We calculated the Young's modulus and elastic constant C11 of 8 crystals of space group P-6m2 with LDA, running the calculations in SIESTA. The table gathers the results. The mean atomic mass is listed for convenience. It is taken from the formula, not from the calculations.

| crystal | mean atomic mass (u) | Young's modulus (GPa) | C11 (GPa) |
|---|---|---|---|
| BN | 12.4 | 256.28 | 954.54 |
| Ag3Pd | 107.5 | 131.90 | 241.60 |
| BP | 20.9 | 116.69 | 405.56 |
| BAs | 42.9 | 97.87 | 343.20 |
| BSb | 66.3 | 79.08 | 271.40 |
| ZrWS4 | 67.2 | 71.34 | 178.86 |
| Al2SeS | 41.2 | 51.74 | 105.72 |
| Ga2TeSe | 86.5 | 46.38 | 85.99 |

Of all the crystals listed, BN has the highest Young's modulus and Ga2TeSe the lowest Young's modulus, with 256.28 GPa and 46.38 GPa. As a rough rule, crystals with a higher elastic constant C11 also tend to have a higher Young's modulus. BAs and Ag3Pd run against this tendency. BAs has the higher elastic constant C11 of the two (343.20 GPa and 241.60 GPa), while its Young's modulus is lower (97.87 GPa and 131.90 GPa). Splitting the table helps here. Crystals that contain boron, 4 in all, average 137.48 GPa in Young's modulus, and the rest average 75.34 GPa.